Values of elastic constant C33, elastic constant C13 and Grüneisen parameter for crystals that contain iridium

Here 14 crystals that contain iridium are listed with elastic constant C33, elastic constant C13 and Grüneisen parameter. These values were calculated in VASP with PBEsol.

| crystal | structure | C33 (GPa) | C13 (GPa) | Grüneisen parameter at 300 K |
|---|---|---|---|---|
| NbRhIr2 | P4/mmm | 519.61 | 231.76 | 2.3 |
| NiIr3 | P-6m2 | 550.44 | 227.03 | 2.3 |
| IrRu | P-3m1 | 710.22 | 218.80 | 2.2 |
| TaRh2Ir | P4/mmm | 502.64 | 216.37 | 2.3 |
| NbCo2Ir | P4/mmm | 431.96 | 198.33 | 2.0 |
| NiIrRu2 | P-6m2 | 561.19 | 194.44 | 2.2 |
| AgIr3 | P4/mmm | 360.65 | 194.37 | 2.2 |
| Al3PtRhIr | P4mm | 253.36 | 189.00 | 2.4 |
| CuIr | WC type | 397.40 | 157.43 | 2.3 |
| ZrIrSi3 | I4mm | 287.33 | 121.48 | 2.8 |
| Al2CuIr | P-6m2 | 299.02 | 118.56 | 2.0 |
| CaIrSi3 | I4mm | 210.88 | 97.42 | 1.5 |
| LaIr2Si2 | I4/mmm | 230.16 | 95.92 | 1.6 |
| Al2Ir | P4/mmm | 406.52 | 84.63 | 1.3 |

The table shows a tendency. As the elastic constant C13 grows, the elastic constant C33 mostly grows as well. One exception is Al3PtRhIr. Its elastic constant C13 of 189.00 GPa exceeds the 84.63 GPa of Al2Ir. Its elastic constant C33, 253.36 GPa, is nevertheless lower than the 406.52 GPa of Al2Ir.